Listed: surface energy, electron affinity, band gap and ionisation energy of 9 films that contain gallium. All values were calculated with LDA in Quantum ESPRESSO 7.5.

\begin{tabular}{lrrrrrr}
\hline
crystal & crystal structure & film & surface energy (J/m²) & electron affinity (eV) & band gap (eV) & ionisation energy (eV) \\
\hline
Ga3SbAsP(11-20) & P3m1 & 4.0 Å & 0.6 & 3.951 & 1.41 & 5.4 \\
GaInSb2(11-20) & R3m & 8.9 Å & 0.5 & 4.167 & 0.60 & 4.8 \\
GaB2AsN2(010) & Cm & 7.5 Å & 0.6 & 4.287 & 1.04 & 5.3 \\
Ga3As2N(11-20) & P3m1 & 7.4 Å & 0.4 & 4.513 & 0.83 & 5.3 \\
GaAlP2(11-20) & P3m1 & 5.7 Å & 1.0 & 4.836 & 1.06 & 5.9 \\
LiGaO2(11-20) & R-3m & 7.2 Å & 1.9 & 3.544 & 2.54 & 6.1 \\
GaInSbAs(11-20) & P3m1 & 4.3 Å & 0.4 & 4.059 & 1.33 & 5.4 \\
Ga2InAs3(100) & Imm2 & 6.1 Å & 0.8 & 4.952 & 0.19 & 5.1 \\
GaCuO2(10-10) & P6\_3/mmc & 12.7 Å & 1.0 & 4.458 & 0.86 & 5.3 \\
\hline
\end{tabular}

Where the band gap is larger, the ionisation energy is mostly higher too. An exception is Ga3SbAsP(11-20): its band gap is larger than that of GaAlP2(11-20) (1.41 eV against 1.06 eV), yet its ionisation energy is lower (5.4 eV against 5.9 eV). Of all entries, the ionisation energy is highest for LiGaO2(11-20), at 6.1 eV, and lowest for GaInSb2(11-20), at 4.8 eV. Averaged over the 3 crystals that contain indium, the ionisation energy is 5.1 eV. Over the remaining crystals it is 5.5 eV.